## Crystals of space group C2/m that contain arsenic: band gaps

The band gaps given here for 8 crystals of space group C2/m that contain arsenic came from LAK calculations run in VASP 6.6.1. All crystal structures came from an earlier relaxation with PBE. Unlike the other columns, the mean atomic mass came directly from the formula of each crystal.

| crystal | band gap (eV) | mean atomic mass (u) |
|---|---|---|
| Sr2LaTaAs4 | 0.000 | 99 |
| Fe2PbAs2H2O10 | 1.262 | 37 |
| Li2As3 | 0.987 | 48 |
| Zn2As2O7 | 2.535 | 36 |
| Ca4AsPI2 | 2.100 | 65 |
| CsKCr4As4 | 0.000 | 68 |
| Co2PbAs2H2O10 | 1.588 | 37 |
| Ru2PbAs2H2O10 | 0.775 | 42 |

Where the band gap was larger, the mean atomic mass was mostly lower. An example that did not follow was Ca4AsPI2 against Fe2PbAs2H2O10. The band gap was 2.100 eV for Ca4AsPI2 and 1.262 eV for Fe2PbAs2H2O10, yet the mean atomic mass of Ca4AsPI2 (65 u) was higher than that of Fe2PbAs2H2O10 (37 u).